# A survey of crystals that contain nitrogen: computed mean nearest-neighbour distance, effective electron mass and formation energy

For 7 crystals that contain nitrogen, the mean nearest-neighbour distance, effective electron mass and formation energy listed in the table are results of calculations carried out with VASP at the revPBE level.

| crystal | structure | mean nearest-neighbour distance (Å) | electron mass (mₑ) | formation energy (eV/atom) |
|---|---|---|---|---|
| AlBAsN | R3m | 1.811 | 0.4 | −0.4852 |
| ZrSi3Ge2N8 | R-3m | 1.923 | 0.2 | −0.3967 |
| Zr2Si3GeN8 | R-3m | 1.971 | 0.6 | −0.6081 |
| Zr3Si3N8 | R-3m | 1.993 | 0.5 | −0.8177 |
| YSc2AlN4 | I4/mmm | 2.164 | 0.3 | −1.3763 |
| YSc2GaN4 | I4/mmm | 2.208 | 0.3 | −1.1391 |
| YSc2InN4 | I4/mmm | 2.339 | 0.3 | −1.0919 |

On the whole, the mean nearest-neighbour distance and the formation energy move in opposite directions: where the mean nearest-neighbour distance is larger, the formation energy is usually lower. A counterexample is provided by YSc2InN4, whose mean nearest-neighbour distance is larger than that of YSc2AlN4 (2.339 Å against 2.164 Å) while its formation energy is higher (−1.0919 eV/atom against −1.3763 eV/atom). Replacing one element by the next heavier member of its group, as in YSc2AlN4 2.164 Å, YSc2GaN4 2.208 Å, YSc2InN4 2.339 Å, raises the mean nearest-neighbour distance each time. Some of the crystals considered here exist only on paper, and calculations of this kind do not reveal whether all of them can be made.